For 17 point defects in crystals that contain selenium, the distance to the site's neighbours and change in volume per atom were obtained from r2SCAN+D3(BJ) calculations carried out in VASP, and the results are compiled below.

```
crystal    crystal structure                      defect  mean distance to neighbours (Å)  change in volume (%)
WMoTe2Se2               P3m1  Bi-doped, cell of 36 atoms                             2.88                -0.213
HfSeS                  P-6m2  Te-doped, cell of 24 atoms                             2.87                 1.479
NbSe2              CdI2 type                    11.1% Bi                             2.78                 4.229
WMo3Se8                P-6m2  In-doped, cell of 36 atoms                             2.73                 2.159
HfSnSe4                P-3m1  As-doped, cell of 24 atoms                             2.72                -0.061
Mo4Se7S                 P3m1                    8.33% Sb                             2.66                 2.553
TiSe2              CdI2 type  Zr-doped, cell of 27 atoms                             2.65                 2.029
HfTaSnSe6               P3m1  Al-doped, cell of 36 atoms                             2.56                -1.849
W2Te2SeS                P3m1  Cl-doped, cell of 24 atoms                             2.56                 1.101
NbW3SeS7                P3m1  Cl-doped, cell of 36 atoms                             2.52                 0.019
NbMoSe3S                P3m1                    16.7% Ta                             2.52                 0.018
GaSe                   P-6m2  Ag-doped, cell of 32 atoms                             2.52                -0.787
GaInSe2                 P3m1  Zn-doped, cell of 32 atoms                             2.50                -1.226
WSnSeS3                 P3m1   P-doped, cell of 24 atoms                             2.44                -1.023
Mo2SeS3                 Imm2  Fe-doped, cell of 24 atoms                             2.41                -0.445
Ga8Se5S3                P3m1                    12.5% Si                             2.39                -1.160
Se                    P3_221                     11.1% P                             2.25                -4.442
```

The upper end of the distance to the site's neighbours range is occupied by Bi-doped WMoTe2Se2 (2.88 Å) and the lower end by Se with 11.1% P (2.25 Å). A broad positive correlation between change in volume per atom and distance to the site's neighbours is observed, with a larger change in volume per atom mostly going together with a larger distance to the site's neighbours.

One counterexample is found in Zr-doped TiSe2, whose change in volume per atom is larger than that of Bi-doped WMoTe2Se2 (2.029 % against -0.213 %) while its distance to the site's neighbours is smaller (2.65 Å against 2.88 Å). The mean distance to the site's neighbours is 2.72 Å for the 3 members that contain hafnium and 2.56 Å for the remainder of the set.